# The mean nearest-neighbour distance, minimum optical phonon frequency and band gap of crystals that contain oxygen from calculation

I calculated the mean nearest-neighbour distance, minimum optical phonon frequency and band gap of 9 crystals that contain oxygen with PBEsol, using Quantum ESPRESSO 7.5, and collect the results in the table below.

| crystal | mean nearest-neighbour distance (Å) | min. optical phonon at Γ (cm⁻¹) | band gap (eV) |
|---|---|---|---|
| Ba3SnO (Pm-3m) | 2.9265 | 41 | 0.000 |
| MgHfO3 (cubic perovskite) | 2.1834 | -254 | 0.880 |
| BiO2 (C2/c) | 2.1228 | 52 | 1.047 |
| LiTaO2 (P6_3/mmc) | 2.1079 | 54 | 1.912 |
| Ca3WO6 (R-3) | 2.0383 | 102 | 3.396 |
| MgAlInO4 (R3m) | 1.9436 | 118 | 2.581 |
| AlInO3 (R3c) | 1.9335 | 144 | 2.429 |
| MgAlGaO4 (R3m) | 1.9288 | 129 | 2.956 |
| ScPO4 (I4_1/amd) | 1.6469 | 116 | 4.703 |

On the whole, the mean nearest-neighbour distance falls as the band gap rises: where the band gap is larger, the mean nearest-neighbour distance is mostly smaller. This does not hold for Ca3WO6 and AlInO3. Although Ca3WO6 has the larger band gap (3.396 eV against 2.429 eV), its mean nearest-neighbour distance (2.0383 Å) is larger than that of AlInO3 (1.9335 Å).

Measured band gaps are usually larger than those calculated with PBEsol. Some of the phonon frequencies in the table are negative. These denote imaginary frequencies, and they show that the corresponding structure is not stable in this form.